**Crystals that contain calcium: formation energy, volume per atom and net spin moment per atom**

I ran PBE+U calculations in VASP on 8 crystals that contain calcium, and the table below collects their formation energy, volume per atom and net spin moment per atom. Mean atomic masses come from the chemical formulas and are not part of the computed results.

```json
[
  {"crystal": "Ca2Mn2Ni5F18", "structure": "P-1", "formation energy (eV/atom)": -2.85, "mean atomic mass (u)": 31, "volume per atom (Å³)": 12.6, "net moment per atom (μB)": 0.1},
  {"crystal": "Ca2VInO5", "structure": "Ima2", "formation energy (eV/atom)": -2.72, "mean atomic mass (u)": 36, "volume per atom (Å³)": 13.6, "net moment per atom (μB)": 0.2},
  {"crystal": "Ca5Mn4CO13", "structure": "Pm", "formation energy (eV/atom)": -2.60, "mean atomic mass (u)": 28, "volume per atom (Å³)": 12.3, "net moment per atom (μB)": 0.7},
  {"crystal": "CaCr2B2O7", "structure": "R-3c", "formation energy (eV/atom)": -2.59, "mean atomic mass (u)": 23, "volume per atom (Å³)": 14.9, "net moment per atom (μB)": 0.0},
  {"crystal": "Ca2CrCoO5", "structure": "Cc", "formation energy (eV/atom)": -2.53, "mean atomic mass (u)": 30, "volume per atom (Å³)": 12.5, "net moment per atom (μB)": 0.0},
  {"crystal": "Ca3FeCoO6", "structure": "R-3c", "formation energy (eV/atom)": -2.45, "mean atomic mass (u)": 30, "volume per atom (Å³)": 12.1, "net moment per atom (μB)": 0.8},
  {"crystal": "Cs2CaV2O7", "structure": "I4/mmm", "formation energy (eV/atom)": -2.42, "mean atomic mass (u)": 43, "volume per atom (Å³)": 15.5, "net moment per atom (μB)": 0.0},
  {"crystal": "Ca2Ni2SiO7", "structure": "P-42_1m", "formation energy (eV/atom)": -2.33, "mean atomic mass (u)": 28, "volume per atom (Å³)": 13.0, "net moment per atom (μB)": 0.0}
]
```

Crystals with a larger volume per atom mostly have a smaller net spin moment per atom, though not in every case. I note an exception in Ca2VInO5 and Ca2CrCoO5. The volume per atom is 13.6 Å³ for Ca2VInO5 and 12.5 Å³ for Ca2CrCoO5, and the net spin moment per atom is 0.2 μB and 0.0 μB, so the net spin moment per atom of Ca2VInO5 is larger.